For 15 crystals of two elements, the minimum direct gaps given below were calculated with B3LYP using VASP. All structures were taken after a relaxation with PBEsol. Only the mean atomic mass is taken from the formula. The other values are calculated.

| crystal | structure | mean atomic mass (u) | minimum direct gap (eV) |
|---|---|---|---|
| Ga2O3 | R-3c | 37.49 | 5.072 |
| As2O3 | Pccn | 39.57 | 4.493 |
| SiO2 | C2/c | 20.03 | 8.026 |
| KC | I4_1/acd | 25.55 | 4.973 |
| CaF2 | fluorite | 26.02 | 10.040 |
| FeSe2 | Pnnm | 71.26 | 2.507 |
| HfO2 | fluorite | 70.16 | 5.840 |
| WS3 | P4/ncc | 70.00 | 1.993 |
| AlN | rock salt | 20.49 | 7.638 |
| Na3Bi | Fm-3m | 69.49 | 0.613 |
| Ge3N4 | Fd-3m | 39.13 | 3.918 |
| Ge3N4 | P6_3/m | 39.13 | 4.046 |
| GeO2 | P4_2/mnm | 34.88 | 3.707 |
| WO3 | P2_1/c | 57.96 | 3.216 |
| GeO2 | P3_121 | 34.88 | 5.648 |

Comparing any two crystals, the one with the higher mean atomic mass usually has the smaller minimum direct gap. For HfO2 and GeO2 (P4_2/mnm), the mean atomic mass is 70.16 u and 34.88 u, and the minimum direct gap is 5.840 eV and 3.707 eV. Here the crystal with the higher mean atomic mass has the larger minimum direct gap, against the tendency. CaF2 has the largest minimum direct gap in the table, 10.040 eV, and Na3Bi the smallest, 0.613 eV. KC and CaF2 have nearly the same mean atomic mass, 25.55 u and 26.02 u, but clearly different minimum direct gaps, 4.973 eV and 10.040 eV.